**Change in volume per atom, gap between filled and empty levels and distance to the site's neighbours across a set of point defects in crystals that contain oxygen**

Using the unnamed code with HSE06, the change in volume per atom, gap between filled and empty levels and distance to the site's neighbours were calculated for 8 point defects in crystals that contain oxygen. The table below shows what came out.

| crystal | crystal structure | defect | change in volume (%) | gap between filled and empty levels (eV) | mean distance to neighbours (Å) |
|---|---|---|---|---|---|
| HfO2 | P4_2/nmc | 12.5% Co | −1.67 | 2.4 | 1.8342 |
| AlBiO3 | R3c | Ge-doped, cell of 40 atoms | 0.52 | 0.0 | 1.8989 |
| SnO2 | P4_2/mnm | Ru-doped, cell of 24 atoms | −1.58 | 2.4 | 1.9974 |
| Sc6TeO12 | R-3 | Ga-doped, cell of 38 atoms | −0.61 | 5.4 | 2.0780 |
| BiFeO3 | R3c | Cr-doped, cell of 40 atoms | −2.95 | 3.3 | 2.1026 |
| GaAgO2 | R-3m | 25% Hg | 2.50 | 0.0 | 2.2189 |
| TaNO | P2_1/c | 6.25% P | 2.29 | 2.2 | 2.3645 |
| La2Zn2SbAsO2 | P4mm | In-doped, cell of 32 atoms | 1.81 | 0.0 | 2.9225 |

As a rule, crystals with a larger gap between filled and empty levels have a smaller change in volume per atom, though the rule does not hold in every case. We can see an exception when we compare Ga-doped Sc6TeO12 with HfO2 with 12.5% Co. Ga-doped Sc6TeO12 has the larger gap between filled and empty levels (5.4 eV against 2.4 eV), and yet its change in volume per atom of −0.61 % is larger than the −1.67 % of HfO2 with 12.5% Co.